## Computed mean nearest-neighbour distances of crystals of space group R3

This table covers 11 crystals of space group R3. Their mean nearest-neighbour distances were obtained from calculations with r2SCAN+D3(BJ) in the unnamed plane-wave code. The mean atomic mass is given by the composition alone and requires no calculation of the crystal.

| crystal | mean atomic mass (u) | mean nearest-neighbour distance (Å) |
|---|---|---|
| Ga2SnI6 | 113.3 | 2.629 |
| Hg6Se5S | 135.9 | 2.607 |
| Pt3TeSe5 | 123.1 | 2.533 |
| Mg2SiGeSe6 | 62.3 | 2.502 |
| Cd2AsPSe6 | 80.5 | 2.363 |
| Sc2GaInO6 | 37.0 | 2.016 |
| NaLiTaNbO6 | 40.0 | 1.961 |
| YGa3O6 | 39.4 | 1.958 |
| NaLiNb2O6 | 31.2 | 1.948 |
| ScGa3O6 | 35.0 | 1.936 |
| YAl3O6 | 26.6 | 1.898 |

Crystals with a larger mean nearest-neighbour distance generally have a higher mean atomic mass as well. One departure from the trend concerns Ga2SnI6 and Hg6Se5S. The mean nearest-neighbour distance is 2.629 Å for Ga2SnI6 and 2.607 Å for Hg6Se5S, while the mean atomic mass is 113.3 u and 135.9 u respectively, so the mean atomic mass of Ga2SnI6 is lower. Calculations of this kind do not establish whether all of these crystals can be synthesized, and some of them exist only as theoretical structures.